**A table of mean nearest-neighbour distance and maximum atomic spin moment for single layers**

For 11 single layers, the mean nearest-neighbour distance and maximum atomic spin moment were calculated with LDA using SIESTA 5.4.2, and the results are collected in the following table.

| crystal | mean nearest-neighbour distance (Å) | max. spin moment of an atom (μB) |
|---|---|---|
| NiC2S2N2 | 1.422 | 1.07 |
| CrRe2MoO12 | 1.756 | 0.00 |
| Cr4SBr4O3 | 2.150 | 2.82 |
| Cr2SBr2O | 2.242 | 2.90 |
| Cr4S3Br4O | 2.257 | 2.86 |
| CrCoTeSe | 2.381 | 1.82 |
| NiBrCl | 2.392 | 1.34 |
| Cr2TeSe2 | 2.538 | 3.13 |
| MnBr2 | 2.625 | 4.44 |
| FeBi2Se4 | 2.743 | 3.35 |
| MnBi2Te4 | 2.951 | 4.22 |

MnBr2 has the largest maximum atomic spin moment in the table, 4.44 μB, and CrRe2MoO12 the smallest maximum atomic spin moment, 0.00 μB. On the whole, a larger maximum atomic spin moment goes with a larger mean nearest-neighbour distance in this table. Cr2SBr2O and NiBrCl run against this tendency: the maximum atomic spin moment of Cr2SBr2O is larger (2.90 μB against 1.34 μB), yet its mean nearest-neighbour distance is smaller (2.242 Å against 2.392 Å).